# Band gaps in crystals that contain zinc

Calculations with HSEsol in VASP 6.6.1 gave the band gaps of 12 crystals that contain zinc. The table shows the results. A separate relaxation with PBE gave the crystal structures used here. The formula alone gives the mean atomic mass. No calculation is needed for it.

<table>
<tr><th>crystal</th><th>band gap (eV)</th><th>mean atomic mass (u)</th></tr>
<tr><td>Sc2ZnN2F2 (F-43m)</td><td>1.5</td><td>32</td></tr>
<tr><td>CaZnCd2O4 (P-42m)</td><td>2.1</td><td>49</td></tr>
<tr><td>Zn2SeS (P-4m2)</td><td>2.5</td><td>60</td></tr>
<tr><td>Zn2SeS (P3m1)</td><td>2.3</td><td>60</td></tr>
<tr><td>Zn2Cd2SeS3 (P3m1)</td><td>1.5</td><td>66</td></tr>
<tr><td>MgZn5Cd2Se8 (P3m1)</td><td>1.8</td><td>75</td></tr>
<tr><td>ZnCu4HgSi2Se8 (C2)</td><td>1.3</td><td>76</td></tr>
<tr><td>Zn4Te3Se (P3m1)</td><td>1.4</td><td>90</td></tr>
<tr><td>ZnCd4TeSe4 (R3m)</td><td>0.6</td><td>96</td></tr>
<tr><td>ZnCd4Te5 (Imm2)</td><td>1.3</td><td>115</td></tr>
<tr><td>HgZnTe2 (P6_3mc)</td><td>0.6</td><td>130</td></tr>
<tr><td>ZnBi3N (Pm-3m)</td><td>0.0</td><td>141</td></tr>
</table>

The band gap ranges from 0.0 eV for ZnBi3N to 2.5 eV for Zn2SeS (P-4m2). The band gap and the mean atomic mass tend to move in opposite directions. A larger band gap usually goes with a lower mean atomic mass.

Zn2SeS (P-4m2) and Sc2ZnN2F2 break the pattern. The band gap is 2.5 eV for Zn2SeS (P-4m2) and 1.5 eV for Sc2ZnN2F2. The mean atomic mass is 60 u for Zn2SeS (P-4m2) and 32 u for Sc2ZnN2F2, so that of Zn2SeS (P-4m2) is higher. The mean band gap is 2.1 eV for the 3 crystals that contain sulfur. It is 1.2 eV for the remaining ones.